### Table of formation energies for crystals that contain strontium

The table lists the formation energies of 7 crystals that contain strontium, which we calculate with PBE in Quantum ESPRESSO 7.5. Unlike the other columns, the mean atomic mass follows directly from the formula.

| crystal | mean atomic mass (u) | formation energy (eV/atom) |
|---|---|---|
| SrV2C2 (P4mm) | 43 | -0.146 |
| SrGa2P2 (P6_3/mmc) | 58 | -0.677 |
| Ba2SrSn3O9 (P4/mmm) | 57 | -2.128 |
| SrCd4PbO6 (Cmmm) | 70 | -1.083 |
| Ba3SrMn4O12 (P-3m1) | 46 | -2.259 |
| BaSr2Ru3O9 (P4/mmm) | 51 | -1.751 |
| SrBr2 (Pnma) | 82 | -2.254 |

Of all entries, SrV2C2 shows the highest formation energy (-0.146 eV/atom) and Ba3SrMn4O12 the lowest formation energy (-2.259 eV/atom). In this table, formation energy and mean atomic mass show no clear relation. The 3 crystals that contain barium have a mean formation energy of -2.046 eV/atom, the others one of -1.040 eV/atom.